Here we compare 14 crystals of space group Pm. For each, the table gives the Young's modulus, volume per atom and bulk modulus. These were calculated with SevenNet-0, using SevenNet 0.13.0.

| crystal | Young's modulus (GPa) | volume per atom (Å³) | bulk modulus (GPa) |
|---|---|---|---|
| Ba2Ca2Li3MgZn4 | 19 | 26.38 | 21.3 |
| Zn2Hg2Te3Se | 32 | 31.56 | 40.3 |
| Cu3Ag9Sn4 | 33 | 18.23 | 80.4 |
| PdPt3SiGe3 | 46 | 16.45 | 135.7 |
| PdPt3Ge4 | 48 | 16.80 | 125.0 |
| Pd3PtGe4 | 51 | 16.70 | 109.5 |
| Mg3Cd5O8 | 72 | 15.08 | 98.2 |
| Zr3PtSi4 | 99 | 17.38 | 122.6 |
| Ni8Si7Ge | 103 | 12.37 | 161.4 |
| Hf5GeN8 | 115 | 15.32 | 120.1 |
| Zr4Pt3RuSi4 | 130 | 16.55 | 178.6 |
| TaNbV2O8 | 139 | 11.74 | 126.8 |
| Mg6ZnCd3O10 | 163 | 10.92 | 149.2 |
| Co6Pd3Ir | 164 | 12.86 | 169.6 |

Of all crystals in the table, Zr4Pt3RuSi4 has the highest bulk modulus, at 178.6 GPa. The lowest bulk modulus belongs to Ba2Ca2Li3MgZn4, at 21.3 GPa. A higher bulk modulus usually means a higher Young's modulus in this table. The link is a tendency, not an exact one. An exception appears with PdPt3SiGe3 and Hf5GeN8. Of the two, PdPt3SiGe3 has the higher bulk modulus: 135.7 GPa versus 120.1 GPa. Its Young's modulus, however, is lower: 46 GPa versus 115 GPa.